### Crystals that contain carbon and their calculated formation energy and Drude plasma energy

The following table presents calculated values of the formation energy and Drude plasma energy for 17 crystals that contain carbon. The calculations were performed in the unnamed plane-wave code with r2SCAN.

| crystal | structure | formation energy (eV/atom) | Drude plasma energy (eV) |
|---|---|---|---|
| ZrMoC | I4_1md | −0.3717 | 2.611 |
| Hf2CO | R3m | −1.5478 | 3.038 |
| Ti2Ta2CN | P3m1 | −0.9995 | 3.089 |
| HfTaNb2C2 | P3m1 | −0.6611 | 3.372 |
| Hf2WCN2 | P3m1 | −0.9352 | 3.830 |
| VWC | I-4m2 | −0.2194 | 3.935 |
| WGeC2 | P3m1 | 0.5485 | 3.948 |
| Nb3C2 | P-3m1 | −0.6243 | 4.286 |
| NbWSiC | Pmm2 | −0.0601 | 4.385 |
| YNi2B2C | I4/mmm | −0.5857 | 4.760 |
| HfWMoC2 | R3m | −0.2481 | 4.864 |
| VWC2 | P-4m2 | 0.1586 | 4.871 |
| NbMo2CN2 | I4mm | −0.4137 | 5.052 |
| HfTaVC3 | Imm2 | −0.7624 | 5.093 |
| NbC | Cmcm | −0.3318 | 5.313 |
| TaMoCN | R3m | −0.5519 | 5.577 |
| Nb2VCN2 | I4/mmm | −0.9709 | 6.967 |

The Drude plasma energy ranges from 2.611 eV for ZrMoC to 6.967 eV for Nb2VCN2. For the crystals considered here, the Drude plasma energy and the formation energy vary largely independently of each other. The 4 crystals that contain vanadium have a mean Drude plasma energy of 5.216 eV, against 4.163 eV for the remaining crystals.

Whether each of these crystals can actually be prepared is not determined by calculations of this type, and several exist only on paper.